We have now completed PET-OMAD-S calculations in UPET 0.3.1 for 6 crystals of two elements, and the table below gives the resulting bulk modulus, elastic constant C13 and shear modulus for each of them.

| crystal | bulk modulus (GPa) | C13 (GPa) | shear modulus (GPa) |
|---|---|---|---|
| AlPt3 (I4/mcm) | 230 | 177.6 | 87 |
| NiCu (P4/mmm) | 190 | 164.1 | 67 |
| Ti2Ir (I4/mcm) | 142 | 96.7 | 16 |
| ScAu4 (I4/m) | 142 | 122.2 | 46 |
| Al4Ag3 (I4/mmm) | 95 | 76.5 | 33 |
| Sn4S5 (I4/m) | 52 | 30.8 | 21 |

Looking across the table, the bulk modulus and the elastic constant C13 mostly move together, so that a higher bulk modulus usually comes with a higher elastic constant C13. Of all the entries, AlPt3 shows the highest elastic constant C13, namely 177.6 GPa, and Sn4S5 the lowest, namely 30.8 GPa.